Using the unnamed code at the PBEsol level, we computed the volume per atom and density of 17 crystals that contain germanium. The table collects these results.

```
crystal       structure  volume per atom (Å³)  density (g/cm³)
SiGeO4               C2                 15.60             2.92
Si2GeSnO8            P1                 15.45             3.36
Si2Ge3Sn5           R3m                 27.99             5.15
TiVSi3Ge           C222                 13.51             5.24
Li4Hg2SiGeO8         Pm                 11.53             5.92
GeSb2Te2Se2        Imm2                 28.71             6.03
ZrHfGe2O8          C222                 12.37             6.07
Ge2Sn            P6/mmm                 21.00             6.96
AlNi2Ge          P4/mmm                 11.89             7.58
GeSnPb2            P3m1                 32.51             7.74
Ni4SiGe3         P2_1/m                 12.78             7.81
CoPdSiGe             Pm                 13.51             8.18
CoNiGe2          Pmc2_1                 12.91             8.46
Ac2ZnGe         Heusler                 28.15             8.73
Ta2W3Si5Ge5          Cm                 14.52            10.81
GaIr3Ge2         P6/mmm                 16.81            13.04
Pt2Ge             P-62m                 15.22            16.83
```

In this table the density and the volume per atom show no clear relation to each other. A crystal's density is its mean atomic mass divided by its volume per atom. For masses in u and volumes in Å³, the conversion factor to g/cm³ is 1.6605. The volume per atom is largest for GeSnPb2, at 32.51 Å³, and smallest for Li4Hg2SiGeO8, at 11.53 Å³. Li4Hg2SiGeO8 (5.92 g/cm³) and GeSb2Te2Se2 (6.03 g/cm³) are close in density, yet they stand well apart in volume per atom, at 11.53 Å³ and 28.71 Å³.